Computed density and mean nearest-neighbour distance for crystals that contain arsenic

Using PBE in Quantum ESPRESSO, we calculated the density and mean nearest-neighbour distance of 15 crystals that contain arsenic, and the results are listed below. The mean atomic mass is not a calculated result. It follows directly from the formula.

```
crystal             mean atomic mass (u)  density (g/cm³)  mean nearest-neighbour distance (Å)
Al5In2As6P (Cm)                     60.4             4.06                                2.483
In6SbAs4P (P3m1)                    95.1             5.24                                2.669
Al2BiAs (R3m)                       84.5             4.99                                2.565
Al3As2N (P3m1)                      40.8             3.59                                2.195
Li3As (P6/mmm)                      23.9             1.83                                2.533
CdSnAs2 (I-42d)                     95.2             5.38                                2.667
BaMnIrAs2 (I-4m2)                  106.9             8.23                                2.667
ScAlAsP (Pmn2_1)                    44.5             3.21                                2.447
Ga4AsN3 (P-43m)                     49.5             5.73                                2.079
Si3As4 (P6_3/m)                     54.8             3.56                                2.408
BaPd2As2 (C2/m)                    100.0             7.59                                2.737
Mn2Co2SbAs (P-4m2)                  70.7             7.66                                2.441
Be3AsP (Pmm2)                       26.6             3.16                                2.226
BaFe2As2 (I4/mmm)                   79.8             6.67                                2.542
GaIn3As3P (Pm)                      83.7             5.09                                2.542
```

A larger mean nearest-neighbour distance mostly comes with a higher mean atomic mass in this table, though not in every case. Exceptions exist. For Li3As, the mean nearest-neighbour distance is 2.533 Å and the mean atomic mass 23.9 u, for Ga4AsN3 they are 2.079 Å and 49.5 u, so the mean nearest-neighbour distance of Li3As is larger while its mean atomic mass is lower. Another pair that does not follow the trend is ScAlAsP and Si3As4. The larger mean nearest-neighbour distance belongs to ScAlAsP, 2.447 Å against 2.408 Å, but ScAlAsP has the lower mean atomic mass, 44.5 u against 54.8 u. The mean nearest-neighbour distance of Li3As is 2.533 Å, almost the same as the 2.542 Å of GaIn3As3P. Their mean atomic mass values are clearly apart, though, at 23.9 u and 83.7 u.